## Films that contain silicon: work function and mean nearest-neighbour distance from calculation

VASP 6.6.1 calculations at the r2SCAN level supplied the work function and mean nearest-neighbour distance of the 9 films that contain silicon collected here.

| crystal | crystal structure | film | work function (eV) | mean nearest-neighbour distance (Å) |
|---|---|---|---|---|
| TiSi(010) | Cmmm | 12.4 Å | 3.542 | 2.64 |
| ZrTiSi4(010) | P-1 | 15.1 Å | 3.801 | 2.49 |
| CeCu2Si2(100) | I4/mmm | 4.0 Å | 3.833 | 2.47 |
| TiTaSi4(110) | F222 | 8.3 Å | 4.195 | 2.51 |
| NiPdSiGe(100) | Pmn2_1 | 5.0 Å | 4.518 | 2.32 |
| ZrSiS(100) | P4/nmm | 16.0 Å | 4.608 | 2.58 |
| CoPtSiGe(100) | Pmn2_1 | 8.7 Å | 4.830 | 2.31 |
| PtSi(001) | Pnma | 8.9 Å | 4.928 | 2.40 |
| Co2NiSi6(100) | I4/mmm | 7.5 Å | 5.120 | 2.29 |

Across the table, work functions run from 3.542 eV for TiSi(010) to 5.120 eV for Co2NiSi6(100). In most rows, mean nearest-neighbour distance and work function pull in opposite directions: a larger mean nearest-neighbour distance usually comes with a smaller work function. ZrSiS(100) and CeCu2Si2(100) do not fit the pattern. The mean nearest-neighbour distance of ZrSiS(100), 2.58 Å, is larger than that of CeCu2Si2(100), 2.47 Å, but its work function is larger: 4.608 eV versus 3.833 eV. A mean work function of 3.846 eV for the 3 crystals that contain titanium stands against 4.639 eV for all the others.